## Table of band gap, lattice parameter a and formation energy: crystals of space group I-42d that contain phosphorus

The following table holds 9 crystals of space group I-42d that contain phosphorus together with their band gap, lattice parameter a and formation energy, all calculated by me with r2SCAN in GPAW.

| crystal | band gap (eV) | a (Å) | formation energy (eV/atom) |
|---|---|---|---|
| GeSnP2 | 0.000 | 6.5913 | 0.1768 |
| SiSnP2 | 0.000 | 6.5533 | 0.0591 |
| CdSnP2 | 0.790 | 5.9254 | -0.1856 |
| CdGeP2 | 1.214 | 5.7579 | -0.1732 |
| ZnGeP2 | 1.425 | 5.4441 | -0.2979 |
| ZnSiP2 | 1.563 | 5.3735 | -0.4082 |
| CdSiP2 | 1.605 | 5.6925 | -0.2881 |
| MgSiP2 | 1.626 | 5.7264 | -0.5280 |
| MgGeP2 | 1.739 | 5.7692 | -0.4066 |

Crystals with a larger lattice parameter a mostly have a higher formation energy as well. One counterexample is MgSiP2 compared with ZnGeP2. Its lattice parameter a is larger (5.7264 Å versus 5.4441 Å), while its formation energy is lower (-0.5280 eV/atom versus -0.2979 eV/atom). Among these crystals, the lattice parameter a of GeSnP2 is largest, at 6.5913 Å, while that of ZnSiP2 is smallest, at 5.3735 Å. The mean lattice parameter a is 6.3567 Å among the 3 crystals that contain tin and 5.6273 Å among the others. When I follow one element down its group, the lattice parameter a increases without exception: CdSiP2 5.6925 Å, CdGeP2 5.7579 Å, CdSnP2 5.9254 Å.